## Density and volume per atom computed for crystals that contain iron

This table contains calculated values of the density and volume per atom for 9 crystals that contain iron. The calculations were made with PBE in VASP 6.6.1. The mean atomic mass is not a calculated result but follows from the formula.

```
crystal            mean atomic mass (u)  density (g/cm³)  volume per atom (Å³)
Fe3CoB4 (Imm2)                    33.71             7.01                 7.985
FeCuSi4 (R-3m)                    38.62             4.67                13.743
Al3GaFeNi3 (P4mm)                 47.82             6.56                12.099
FePdSi2 (P2_1)                    54.61             7.24                12.527
CrFeBSb (Pmn2_1)                  60.10             7.25                13.767
Fe8Co5Pd3 (Cmm2)                  66.29             8.83                12.469
Fe2CoPd (R3m)                     69.26             8.98                12.802
Fe4Co2NiPt (C2/m)                 74.38            10.25                12.052
Zr6FeTe2 (P-62m)                  95.38             7.46                21.234
```

Among the crystals listed, the density is highest for Fe4Co2NiPt at 10.25 g/cm³ and lowest for FeCuSi4 at 4.67 g/cm³. Where the mean atomic mass is higher, the density is usually higher too. An exception is Zr6FeTe2: its mean atomic mass is higher than that of Fe2CoPd (95.38 u against 69.26 u), yet its density is lower (7.46 g/cm³ against 8.98 g/cm³). For Zr6FeTe2, heavier atoms are combined with a lower density than for Fe2CoPd. The explanation lies in the volume per atom, which is 21.234 Å³ for Zr6FeTe2 and only 12.802 Å³ for Fe2CoPd.